Maximum shift of a host atom, defect formation energy and outward shift of the neighbours computed for a set of point defects in crystals that contain arsenic

For 10 point defects in crystals that contain arsenic, the maximum shift of a host atom, defect formation energy and outward shift of the neighbours were calculated with MACE-MPA-0+D3(BJ) in MACE and are given in the table.

```
crystal       crystal structure                                                                defect  max. shift of a host atom (Å)  defect formation energy (eV)  mean outward shift of neighbours (Å)
Al2GaAs3                  I-4m2                                   Al-on-Ga antisite, cell of 30 atoms                            0.0                         -0.21                                   0.0
Al2In3As5                   R3m                     In-on-Al antisite (site 1 of 2), cell of 40 atoms                            0.2                          0.34                                   0.1
In2SbAs                    P3m1  Sb vacancy, +1% biaxial strain in the (0001) plane, cell of 35 atoms                            0.7                          1.87                                  -0.4
Al2GaAsP2                  P3m1                                   As-on-Ga antisite, cell of 24 atoms                            0.1                          1.64                                   0.0
Al3In2Sb3As2                 Cm                    As-on-In antisite (next to 4 Sb), cell of 30 atoms                            0.2                          0.88                                  -0.1
Al3Ga2InAs6                  Pm                            As vacancy (site 3 of 6), cell of 23 atoms                            1.0                          2.48                                  -0.3
Ga3As2P                    P3m1                                           P vacancy, cell of 23 atoms                            0.9                          2.68                                  -0.4
Al3Sb2As                   Imm2                                   Sb-on-As antisite, cell of 30 atoms                            0.2                          0.65                                   0.2
GaInAs2                   P-4m2                                   In-on-Ga antisite, cell of 32 atoms                            0.1                          0.23                                   0.1
Al3BAs2P2                  P3m1                    As-on-Al antisite (next to 4 As), cell of 32 atoms                            0.1                          1.23                                   0.1
```

Crystals with a higher defect formation energy tend to have a larger maximum shift of a host atom. Compared with the In-on-Al antisite in Al2In3As5, the As-on-Ga antisite in Al2GaAsP2 goes against the tendency. Its defect formation energy is higher (1.64 eV against 0.34 eV), but its maximum shift of a host atom is smaller (0.1 Å against 0.2 Å).

The highest defect formation energy in the table belongs to the P vacancy in Ga3As2P, at 2.68 eV, and the lowest to the Al-on-Ga antisite in Al2GaAs3, at -0.21 eV. For the 3 crystals that contain phosphorus, the mean defect formation energy is 1.85 eV, against 0.89 eV for the rest.

Defect energies are computed for neutral defects. The atoms involved are exchanged with the pure elements.